### C-axis lattice thermal conductivity at 300 K and band gap of crystals that contain aluminium: calculated values

Below are 9 crystals that contain aluminium. Their c-axis lattice thermal conductivity at 300 K and band gap were computed at the PBEsol level with the unnamed plane-wave code. The mean atomic masses require no calculation. They are taken from the formulas.

```json
[
  {"crystal": "Al3Ga2Sb5", "structure": "I-4m2", "c-axis lattice thermal conductivity at 300 K (W/(m K))": 22.5, "band gap (eV)": 0.6, "mean atomic mass (u)": 83},
  {"crystal": "Al3Ga2P5", "structure": "I-4m2", "c-axis lattice thermal conductivity at 300 K (W/(m K))": 24.2, "band gap (eV)": 1.5, "mean atomic mass (u)": 38},
  {"crystal": "AlIn5Sb3As3", "structure": "P3m1", "c-axis lattice thermal conductivity at 300 K (W/(m K))": 4.9, "band gap (eV)": 0.0, "mean atomic mass (u)": 99},
  {"crystal": "Al2GaInSb4", "structure": "P3m1", "c-axis lattice thermal conductivity at 300 K (W/(m K))": 8.7, "band gap (eV)": 0.0, "mean atomic mass (u)": 91},
  {"crystal": "Al3Ga2As5", "structure": "I-4m2", "c-axis lattice thermal conductivity at 300 K (W/(m K))": 21.7, "band gap (eV)": 1.1, "mean atomic mass (u)": 60},
  {"crystal": "AlIn2P3", "structure": "P3m1", "c-axis lattice thermal conductivity at 300 K (W/(m K))": 25.2, "band gap (eV)": 1.2, "mean atomic mass (u)": 58},
  {"crystal": "Al6AsN5", "structure": "P31m", "c-axis lattice thermal conductivity at 300 K (W/(m K))": 48.4, "band gap (eV)": 2.7, "mean atomic mass (u)": 26},
  {"crystal": "AlIn4As2P3", "structure": "R3m", "c-axis lattice thermal conductivity at 300 K (W/(m K))": 13.6, "band gap (eV)": 0.3, "mean atomic mass (u)": 73},
  {"crystal": "Al3SbAsP", "structure": "P3m1", "c-axis lattice thermal conductivity at 300 K (W/(m K))": 18.0, "band gap (eV)": 0.4, "mean atomic mass (u)": 51}
]
```

A tendency appears when we sort by the band gap. As the band gap becomes larger, the c-axis lattice thermal conductivity at 300 K mostly becomes higher. Al3Ga2P5 and AlIn2P3 run against this tendency. Although Al3Ga2P5 has the larger band gap (1.5 eV, compared with 1.2 eV for AlIn2P3), its c-axis lattice thermal conductivity at 300 K of 24.2 W/(m K) is lower than the 25.2 W/(m K) of AlIn2P3. Of all the crystals, Al6AsN5 has the highest c-axis lattice thermal conductivity at 300 K, with 48.4 W/(m K). At the other end stands AlIn5Sb3As3, with 4.9 W/(m K). Split the table into two groups. The 4 crystals that contain indium have a mean c-axis lattice thermal conductivity at 300 K of 13.1 W/(m K). The others have a mean of 27.0 W/(m K). Band gaps calculated with PBEsol are usually smaller than measured ones.